This section reports surface energy and mean nearest-neighbour distance of 10 films that contain sulfur, computed with MACE-MPA-0 in MACE 0.3.16.

```
crystal           crystal structure    film  surface energy (J/m²)  mean nearest-neighbour distance (Å)
SnSO(001)                     P2_13  11.5 Å                    0.8                                 2.18
FeAsS(001)                   P2_1/c  10.5 Å                    1.2                                 2.22
CuInS2(110)                   I-42d   5.9 Å                    0.4                                 2.31
Zn2CdS3(100)                  I-4m2   3.9 Å                    0.3                                 2.32
TiS(10-10)                NiAs type   8.3 Å                    0.9                                 2.41
Mg3ZnS4(11-20)                P-6m2  10.6 Å                    0.5                                 2.41
MgHg2SeS2(11-20)               P3m1   4.3 Å                    0.1                                 2.44
CdS(11-20)                 wurtzite   8.3 Å                    0.3                                 2.52
In2S3(11-20)                   R-3c   6.6 Å                    0.4                                 2.53
Sn3TeSeS(11-20)                P3m1   4.2 Å                    0.1                                 2.75
```

In general, the mean nearest-neighbour distance is smaller where the surface energy is higher. The relation is a tendency, not a rule. The tendency does not hold for TiS(10-10) compared with CuInS2(110). With a higher surface energy (0.9 J/m², against 0.4 J/m² for CuInS2(110)), TiS(10-10) has a larger mean nearest-neighbour distance, 2.41 Å against 2.31 Å. Another case: with surface energy values of 0.4 J/m² for In2S3(11-20) and 0.3 J/m² for Zn2CdS3(100), In2S3(11-20) has the higher surface energy, while its mean nearest-neighbour distance of 2.53 Å is larger than the value of 2.32 Å found for Zn2CdS3(100).